**Poisson's ratio, effective electron mass and elastic constant C44 of crystals of space group Fm-3m: calculated values**

We calculated the Poisson's ratio, effective electron mass and elastic constant C44 of 11 crystals of space group Fm-3m using PBEsol as implemented in Quantum ESPRESSO 7.5. The table below collects the values.

| crystal | Poisson's ratio | electron mass (mₑ) | C44 (GPa) |
|---|---|---|---|
| Li3As | 0.168 | 0.4 | 59.8 |
| Cs2TaNbO6 | 0.230 | 0.4 | 115.4 |
| Ca2MgSO6 | 0.238 | 0.5 | 105.2 |
| K2TaNbO6 | 0.239 | 0.4 | 97.7 |
| Sr2TaGaO6 | 0.265 | 1.0 | 104.0 |
| Ba2LiBrO6 | 0.277 | 0.5 | 68.1 |
| Na3Sb | 0.279 | 0.1 | 26.4 |
| Ba2RuH6 | 0.297 | 1.1 | 17.2 |
| NaPF6 | 0.317 | 0.7 | 4.3 |
| HfTiPb2O6 | 0.321 | 0.8 | 59.0 |
| Cs2SnF6 | 0.325 | 0.7 | 5.7 |

The Poisson's ratio and the elastic constant C44 tended to move in opposite directions in this table. The tendency did not hold for Sr2TaGaO6 and Li3As. Although Sr2TaGaO6 had the higher Poisson's ratio, 0.265 against 0.168, its elastic constant C44 was higher (104.0 GPa against 59.8 GPa). HfTiPb2O6 and Ba2RuH6 likewise went against the trend. With 0.321, HfTiPb2O6 had a higher Poisson's ratio than Ba2RuH6 with 0.297, while the elastic constant C44 of HfTiPb2O6, 59.0 GPa, was higher than that of Ba2RuH6, 17.2 GPa. At one end of the range was Cs2SnF6, with a Poisson's ratio of 0.325. At the other was Li3As, with 0.168.